Given: the formation energy, volume per atom and density of 7 crystals of three elements, as calculated with PBEsol in VASP 6.6.1. Only the mean atomic mass is taken from the formula. The calculations do not supply it.

```
crystal,structure,formation energy (eV/atom),mean atomic mass (u),volume per atom (Å³),density (g/cm³)
Si5GeP8,Pm,0.0279,33,19.9,2.753
Hf2TiO6,I4/mmm,-3.3574,56,10.1,9.149
KGdS2,R-3m,-1.9167,65,25.6,4.223
CoNi3Ge4,Pm,-0.3655,66,13.0,8.393
Rb4PF,P-6m2,-0.8111,65,32.3,3.353
TiTaSi2,Cmmm,-0.4529,71,14.9,7.941
Sb2CS,P6_3/mmc,0.6830,72,18.5,6.462
```

Where the volume per atom is larger, the density tends to be lower. KGdS2 and Si5GeP8 go against it. Although the volume per atom of KGdS2 (25.6 Å³) is larger than that of Si5GeP8 (19.9 Å³), its density (4.223 g/cm³) is higher than the 2.753 g/cm³ of Si5GeP8.

Compare the mean atomic masses: 65 u for KGdS2, 33 u for Si5GeP8. The heavier atoms of KGdS2 explain why it is denser despite its larger volume per atom, because density is mean atomic mass over volume per atom. The highest density belongs to Hf2TiO6, at 9.149 g/cm³, and the lowest density to Si5GeP8, at 2.753 g/cm³.